Crystals that contain platinum: maximum atomic spin moment, degree of spin polarisation near the Fermi level and Fermi velocity

This table summarises the maximum atomic spin moment, degree of spin polarisation near the Fermi level and Fermi velocity of 6 crystals that contain platinum. The values are not measured but were calculated with vdW-DF-C09 in SIESTA. These calculations start from structures that had already been relaxed with PBEsol.

```
crystal             max. spin moment of an atom (μB)  degree of spin polarisation (%)  mean Fermi velocity (×10⁵ m/s)
Al2CoPt (P4/mmm)                                 0.7                                7                             5.4
MnPt3 (Cu3Au type)                               3.8                               28                             4.1
CoCu2Pt (P4mm)                                   1.6                               42                             3.6
FeCoNiPt (P2/m)                                  2.8                               55                             3.3
Co2NiPt (Cmmm)                                   1.6                               67                             3.2
NiPt (P4/mmm)                                    0.7                               47                             3.1
```

- A higher Fermi velocity is, for the most part, accompanied by a lower degree of spin polarisation near the Fermi level.
- One departure concerns FeCoNiPt and NiPt. With a Fermi velocity of 3.3 ×10⁵ m/s, FeCoNiPt exceeds NiPt (3.1 ×10⁵ m/s), while its degree of spin polarisation near the Fermi level, at 55 %, is higher than that of NiPt, at 47 %.
- A mean Fermi velocity of 3.2 ×10⁵ m/s is found for the 3 crystals that contain nickel, as against 4.4 ×10⁵ m/s for the rest of the table.